For this exercise we calculated the substitution energy, distance to the site's neighbours and change in volume per atom of 13 point defects in crystals that contain tungsten with PET-MAD-S 1.6, using UPET 0.3.1, and collected the results in the table.

| crystal | crystal structure | defect | substitution energy (eV) | mean distance to neighbours (Å) | change in volume (%) |
|---|---|---|---|---|---|
| Nb4WCN4 | P3m1 | F-doped, cell of 40 atoms | -1.12 | 2.31 | 0.11 |
| WO3 | P-42_1m | Nb-doped, cell of 32 atoms | -0.21 | 1.99 | 1.40 |
| TiW7 | P2/m | V-doped, cell of 32 atoms | 0.08 | 2.72 | -0.48 |
| Zr2W2C3 | R3m | B-doped, cell of 28 atoms | 0.32 | 2.28 | 0.63 |
| WGeO5 | Pmma | V-doped, cell of 28 atoms | 0.63 | 2.08 | 0.06 |
| WSiC2 | R3m | B-doped, cell of 28 atoms | 0.76 | 2.07 | 0.95 |
| Ti3WO8 | Cmmm | Ta-doped, cell of 24 atoms | 0.99 | 1.99 | 1.81 |
| AlOs2W | Heusler | Si-doped, cell of 32 atoms | 1.24 | 2.62 | -0.35 |
| WB3 | R-3m | C-doped, cell of 32 atoms | 1.49 | 1.65 | -0.34 |
| Ti7WC4 | R3m | Cl-doped, cell of 24 atoms | 1.66 | 2.28 | 2.23 |
| WMo3N4 | P-6m2 | P-doped, cell of 32 atoms | 1.95 | 2.34 | 3.32 |
| WB2 | P6_3/mmc | C-doped, cell of 48 atoms | 2.68 | 1.68 | -0.22 |
| Nb2WCN2 | P3m1 | Cl-doped, cell of 24 atoms | 3.79 | 2.38 | 2.98 |

Knowing the substitution energy of a crystal here tells us little about its distance to the site's neighbours.

The defects are neutral, and their energies are for atoms exchanged with the pure elements.